The following table reports calculated values of the minimum direct gaps for 10 crystals of space group R3m, obtained at the G0W0@PBE level in VASP 6.6.1. The crystal structures used here had previously been relaxed with PBE+D3(BJ). Only the mean atomic mass is independent of the calculations, being determined by the formula alone.

\begin{tabular}{lrr}
\hline
crystal & minimum direct gap (eV) & mean atomic mass (u) \\
\hline
LiYNCl & 4.76 & 36.33 \\
NaAsNF & 2.98 & 32.73 \\
WS2 & 2.41 & 82.65 \\
ZnSiN2 & 1.97 & 30.37 \\
GaInS2 & 1.87 & 62.17 \\
Sb3AsSe3 & 1.74 & 96.73 \\
HfSeS & 1.73 & 96.51 \\
CdSnS2 & 1.26 & 73.81 \\
As2Te2S & 0.37 & 87.42 \\
Sb2Te2Se & 0.24 & 115.54 \\
\hline
\end{tabular}

The data suggest that the minimum direct gap is generally smaller in crystals whose mean atomic mass is higher. A counterexample is provided by LiYNCl, whose mean atomic mass is higher than that of ZnSiN2 (36.33 u against 30.37 u) while its minimum direct gap is larger (4.76 eV against 1.97 eV). A further exception is found in WS2 and GaInS2: WS2 has the higher mean atomic mass (82.65 u against 62.17 u), yet its minimum direct gap of 2.41 eV is larger than the 1.87 eV of GaInS2. For the 3 crystals that contain nitrogen, the mean minimum direct gap comes to 3.24 eV, and for the remaining crystals to 1.37 eV.